Using FLEUR with revPBE, the density of states near the Fermi level and Fermi velocity of 6 crystals of space group Pmmm were calculated, and they are listed in the following table. The crystal structures had been relaxed with PBE before these calculations. The mean atomic mass is taken from the formula, so it is not an output of the calculations.

| crystal | DOS within 0.2 eV of the Fermi level (states/eV per atom) | mean Fermi velocity (×10⁵ m/s) | mean atomic mass (u) |
|---|---|---|---|
| CoNiPt2 | 1.2 | 3.1 | 126.95 |
| FeNiPt2 | 1.0 | 3.1 | 126.17 |
| TiVSi2 | 0.7 | 3.6 | 38.74 |
| TaCoRhIr | 0.6 | 4.0 | 133.75 |
| TiNbSi2 | 0.6 | 4.5 | 49.24 |
| TiTaSi2 | 0.6 | 5.0 | 71.25 |

Crystals with a higher density of states near the Fermi level mostly have a lower Fermi velocity. The series TiVSi2 3.6 ×10⁵ m/s, TiNbSi2 4.5 ×10⁵ m/s, TiTaSi2 5.0 ×10⁵ m/s differs in only one element, taken further down the same group each time, and the Fermi velocity increases throughout. Taking the 3 crystals that contain titanium separately, their mean Fermi velocity is 4.4 ×10⁵ m/s, compared with 3.4 ×10⁵ m/s for the remaining crystals.